### Calculated densities of states near the Fermi level for crystals that contain bismuth

Calculations with LDA in FLEUR MaX-R8.1 provide the densities of states near the Fermi level of the 15 crystals that contain bismuth compiled below. Before these calculations, all structures were relaxed with PBE+D3(BJ). The mean atomic mass is not a result of the calculations but follows directly from the chemical formula.

| crystal | structure | DOS within 0.2 eV of the Fermi level (states/eV per atom) | mean atomic mass (u) |
|---|---|---|---|
| AuBiTe2 | P3m1 | 0.31 | 165.29 |
| Sc2Bi2Te3 | R-3m | 1.05 | 127.24 |
| CuBi2 | I4/mmm | 0.55 | 160.50 |
| CdBi2 | I4/mmm | 0.58 | 176.79 |
| BiSbAs2Cl2 | P-6m2 | 0.54 | 91.91 |
| Hg6BiP | P-6m2 | 0.49 | 180.44 |
| WBiBr | P-6m2 | 0.84 | 157.57 |
| Cd2BiPTe6 | P31m | 0.47 | 123.04 |
| InBi | P4/nmm | 0.26 | 161.90 |
| NbBiTe4 | P-6m2 | 0.87 | 135.38 |
| BiSe | wurtzite | 0.68 | 143.98 |
| Bi3Se4 | R-3m | 0.40 | 134.69 |
| Tl2BiSb | P4/mmm | 0.47 | 184.88 |
| NbBi2SbF2 | P-6m2 | 0.44 | 111.77 |
| BiTe | R-3m | 0.64 | 168.29 |

Among the entries, the highest density of states near the Fermi level belongs to Sc2Bi2Te3, at 1.05 states/eV per atom, and the lowest to InBi, at 0.26 states/eV per atom. Sorting the crystals by mean atomic mass does not produce any clear ordering in density of states near the Fermi level.